**Crystals that contain boron: density of states near the Fermi level and net spin moment per atom**

The table below holds calculated values of density of states near the Fermi level and net spin moment per atom for 7 crystals that contain boron. All of them come from revPBE runs in VASP. All structures were relaxed with PBE before these calculations.

```
crystal    structure  DOS within 0.2 eV of the Fermi level (states/eV per atom)  net moment per atom (μB)
Fe2NiRuB2       Fmm2                                                       0.79                       0.8
CoRuB           Fmmm                                                       0.93                       0.5
FeCoB           Fmmm                                                       0.75                       1.0
CoNiB           Fmmm                                                       0.85                       0.2
CoPdB           Fmmm                                                       0.88                       0.4
MnFe2NiB2       Fmm2                                                       0.60                       1.0
Fe2NiPdB2       Fmm2                                                       0.68                       0.7
```

Of all entries, CoRuB reaches the highest density of states near the Fermi level (0.93 states/eV per atom), while MnFe2NiB2 stays at the lowest (0.60 states/eV per atom). The table shows a tendency for the density of states near the Fermi level to decrease as the net spin moment per atom increases.

CoRuB and CoNiB go against this tendency: CoRuB has the larger net spin moment per atom (0.5 μB against 0.2 μB), yet its density of states near the Fermi level is higher (0.93 states/eV per atom against 0.85 states/eV per atom). We split the table: the 4 crystals that contain iron average 0.71 states/eV per atom in density of states near the Fermi level, the others 0.89 states/eV per atom.